# Calculated maximum atomic spin moment and maximum gap near the Fermi level for point defects in crystals that contain silicon

Below are maximum atomic spin moment and maximum gap near the Fermi level of 8 point defects in crystals that contain silicon. All values come from HSE06@PBE calculations run in GPAW 26.7.0. These calculations use structures previously relaxed with PBEsol.

```
crystal    crystal structure                        defect  max. spin moment of an atom (μB)  max. gap near the Fermi level (eV)
SiO2                    Ima2  Si vacancy, cell of 35 atoms                              0.56                                3.51
Si2N2O                Cmc2_1     P-doped, cell of 30 atoms                              0.29                                3.22
SnSiO4                  P2_1     P-doped, cell of 24 atoms                              0.33                                2.41
Si7Ge5N16                 P1    Sb-doped, cell of 28 atoms                              0.19                                2.37
Si3Ge3N8                R-3m                       3.12% C                              0.16                                2.09
Si5GeN8                  I-4     O-doped, cell of 28 atoms                              0.23                                2.07
Si3N4                   P31c    Bi-doped, cell of 28 atoms                              0.15                                2.01
HfSiGe2O8               Cmmm                       12.5% N                              0.27                                1.82
```

Crystals with a larger maximum atomic spin moment mostly have a larger maximum gap near the Fermi level. HfSiGe2O8 with 12.5% N and Si3Ge3N8 with 3.12% C run against this: HfSiGe2O8 with 12.5% N has the larger maximum atomic spin moment (0.27 μB against 0.16 μB), yet its maximum gap near the Fermi level is smaller, 1.82 eV against 2.09 eV. The maximum gap near the Fermi level ranges from 1.82 eV for HfSiGe2O8 with 12.5% N to 3.51 eV for the Si vacancy in SiO2. Of the entries, 4 contain germanium. Their maximum gap near the Fermi level averages 2.09 eV, that of the others 2.79 eV.